We calculate the band gap and mean nearest-neighbour distance of 7 crystals that contain iodine with r2SCAN+rVV10, using VASP, and collect the values in the table below.

| crystal | structure | band gap (eV) | mean nearest-neighbour distance (Å) |
|---|---|---|---|
| PTeI | P3m1 | 0.911 | 2.790 |
| AsTeI | P3m1 | 1.161 | 2.882 |
| ZrI2 | Pmn2_1 | 0.306 | 2.936 |
| SbTeI | P3m1 | 1.012 | 3.059 |
| BiTeI | P3m1 | 1.479 | 3.120 |
| PbI2 | P3m1 | 2.596 | 3.241 |
| TlI | zinc blende | 2.783 | 3.380 |

- The band gap ranges from 0.306 eV for ZrI2 to 2.783 eV for TlI.
- In general, the mean nearest-neighbour distance rises with the band gap, although not in every case.
- PTeI departs from this tendency: its band gap is larger than that of ZrI2 (0.911 eV against 0.306 eV), yet its mean nearest-neighbour distance is smaller (2.790 Å against 2.936 Å).
- With only one element exchanged down its group, the band gap changes direction along the way: PTeI 0.911 eV, AsTeI 1.161 eV, SbTeI 1.012 eV, BiTeI 1.479 eV.